Listed: ionisation energy and minimum direct gap of 11 films with (11-20) faces. All values were calculated with revPBE+D3(BJ) in CP2K. Prior to these calculations, all structures had been relaxed with PBE.

```
crystal           crystal structure                     film  ionisation energy (eV)  minimum direct gap (eV)
Al2AsP(11-20)                   R3m                    6.0 Å                     5.3                     0.36
ZnCdSe2(11-20)                  R3m                    4.2 Å                     5.7                     2.33
Cs2RbTlI4(11-20)                  –  11 Å, Tl at the surface                     5.2                     3.59
InAlN2(11-20)                  P3m1                    6.7 Å                     5.4                     1.20
CdTe(11-20)                wurtzite                    9.3 Å                     5.0                     1.74
AlH3(11-20)                    R-3c                    6.7 Å                     6.6                     2.62
Ga2SbAs(11-20)                 P3m1                    4.2 Å                     5.1                     1.61
AlGaO3(11-20)                   R-3                    9.9 Å                     6.9                     2.22
InN(11-20)                 wurtzite                    7.1 Å                     5.3                     0.66
CsRbI2(11-20)                     –  11 Å, Rb at the surface                     5.1                     3.58
LaGaO3(11-20)                  R-3c                    5.6 Å                     5.7                     2.99
```

The minimum direct gap of Cs2RbTlI4(11-20), 3.59 eV, is the largest minimum direct gap in the table. At the other end stands Al2AsP(11-20) with 0.36 eV. No tendency linking the minimum direct gap to the ionisation energy can be made out from these values.